Calculated maximum shift of a host atom and maximum gap near the Fermi level of fluorine interstitials

Calculations with PBE in VASP provided the maximum shift of a host atom and maximum gap near the Fermi level for the 12 fluorine interstitials in the following table.

| crystal | crystal structure | defect | max. shift of a host atom (Å) | max. gap near the Fermi level (eV) |
|---|---|---|---|---|
| Ga3AlN4 | P3m1 | F interstitial, cell of 33 atoms | 0.122 | 2.2 |
| AlSb | zinc blende | F interstitial, cell of 33 atoms | 0.518 | 1.1 |
| Sn4SeS7 | R3m | F interstitial, cell of 25 atoms | 0.830 | 0.6 |
| Al3GaIn2N6 | Cm | F interstitial, cell of 37 atoms | 0.135 | 1.7 |
| Ge3N4 | I-43d | F interstitial, cell of 29 atoms | 0.241 | 1.4 |
| NiF2 | P4_2/mnm | F interstitial, cell of 25 atoms | 1.116 | 0.9 |
| Li2Se | Immm | F interstitial, +0.5% biaxial strain in the (110) plane, cell of 25 atoms | 0.601 | 2.4 |
| Mg2TeS | P-4m2 | F interstitial, cell of 33 atoms | 0.348 | 1.8 |
| BaMg2Bi2 | P-3m1 | F interstitial, +1.5% biaxial strain in the (0001) plane, cell of 31 atoms | 0.243 | 0.4 |
| Mg4CdO5 | R-3m | F interstitial, cell of 41 atoms | 1.841 | 0.8 |
| CeO2 | fluorite | F interstitial, cell of 25 atoms | 0.108 | 1.7 |
| MgF2 | Imma | F interstitial, cell of 25 atoms | 0.939 | 5.8 |

No clear connection between maximum gap near the Fermi level and maximum shift of a host atom appears in these data. The maximum gap near the Fermi level ranges from 0.4 eV for the F interstitial in BaMg2Bi2 to 5.8 eV for the F interstitial in MgF2.